Using PBEsol in VASP, density and effective electron mass were calculated for 13 crystals that contain barium, and the table gives the results.

| crystal | density (g/cm³) | electron mass (mₑ) |
|---|---|---|
| BaSrO4 (Amm2) | 4.181 | 1.015 |
| BaSnO3 (Imma) | 7.190 | 0.220 |
| BaSrO4 (Pmn2_1) | 4.216 | 1.077 |
| Ba2HfTiO6 (Fm-3m) | 7.428 | 0.609 |
| BaNaZrNbO6 (F-43m) | 5.414 | 0.479 |
| Ba2AuP (Heusler) | 7.220 | 0.129 |
| Ba2Sr2ZrHf3O12 (P4mm) | 7.454 | 0.468 |
| RbBaI3 (Pnma) | 4.415 | 1.010 |
| BaMgC4 (Cmmm) | 3.043 | 0.534 |
| BaTiPb2O6 (P4mm) | 7.964 | 0.252 |
| Ba2Zr3SnO9 (P4/mmm) | 6.211 | 0.969 |
| KBaHfNbO6 (F-43m) | 6.691 | 0.486 |
| Ba4SrCdO6 (Pmmm) | 6.284 | 0.436 |

BaTiPb2O6 shows the highest density here (7.964 g/cm³), BaMgC4 the lowest (3.043 g/cm³). The density and the effective electron mass tend to move in opposite directions: a crystal whose density is higher usually has a smaller effective electron mass.

Ba2HfTiO6 runs against this: its density is higher than that of Ba4SrCdO6 (7.428 g/cm³ against 6.284 g/cm³), yet its effective electron mass, 0.609 mₑ, is larger than the 0.436 mₑ of Ba4SrCdO6. The same kind of exception occurs for Ba2Sr2ZrHf3O12 against BaSnO3. With 7.454 g/cm³, Ba2Sr2ZrHf3O12 has the higher density of the two (7.190 g/cm³ for BaSnO3), while its effective electron mass of 0.468 mₑ is larger than the 0.220 mₑ of BaSnO3. With a density of 6.211 g/cm³ and 6.284 g/cm³, Ba2Zr3SnO9 and Ba4SrCdO6 are close, but their effective electron mass differs clearly, 0.969 mₑ against 0.436 mₑ. For the 3 crystals that contain hafnium, the mean density comes to 7.191 g/cm³. The other crystals give a mean of 5.614 g/cm³.